## Calculated values of elastic constant C33, effective hole mass and elastic constant C12 for crystals of three elements

The following table gives the elastic constant C33, effective hole mass and elastic constant C12 for 11 crystals of three elements. These values come from PBEsol calculations carried out in GPAW.

```
crystal   structure  C33 (GPa)  hole mass (mₑ)  C12 (GPa)
MgSnN2         R-3m     344.09            1.00      93.97
ZrTiO4         R-3m     328.67            0.64     166.64
BaCaO2        P-6m2     233.89            0.88      70.86
LaLuO3        P-3m1     160.25            5.78     156.36
Sr3SeO2       P-3m1     123.02            0.59      47.20
Al2SbAs         R3m     120.56            0.19      38.22
AlGa4As5        I-4     109.13            0.10      43.40
ScAgS2         R-3m     101.14            0.31      61.23
SrLiAs        P-6m2      89.62            0.51      24.50
CuAgBr2        P3m1      73.49            0.40      35.31
Al2InSb3      I-4m2      71.54            0.12      21.17
```

The elastic constant C33 mostly increases together with the effective hole mass. Compared with Al2SbAs, SrLiAs has a larger effective hole mass (0.51 mₑ against 0.19 mₑ) but a lower elastic constant C33 (89.62 GPa against 120.56 GPa), contrary to the trend. CuAgBr2 and AlGa4As5 likewise do not follow the tendency. The effective hole mass is larger for CuAgBr2 (0.40 mₑ) than for AlGa4As5 (0.10 mₑ), whereas the elastic constant C33 is lower for CuAgBr2 (73.49 GPa) than for AlGa4As5 (109.13 GPa).